We calculated the band gap and ionisation energy of 7 single layers with HSEsol, using VASP 6.6.1. The table shows the results. All structures used here had first been relaxed with PBE.

```
crystal	band gap (eV)	ionisation energy (eV)
CrCl3	3.920	8.495
CrBr3	3.079	7.680
PbI2	3.188	7.125
BN	5.769	6.691
CrI3	2.073	6.551
Sn2BrN	1.057	5.802
BaBi2O4	3.984	5.700
```

- The ionisation energy does not follow the band gap in any clear way for these crystals.
- Among these crystals, the ionisation energy is highest for CrCl3 (8.495 eV) and lowest for BaBi2O4 (5.700 eV).
- The 3 crystals that contain chromium have a mean ionisation energy of 7.575 eV, while the others have one of 6.329 eV.
- CrCl3 and BaBi2O4 have nearly the same band gap (3.920 eV and 3.984 eV) but clearly different ionisation energies (8.495 eV and 5.700 eV).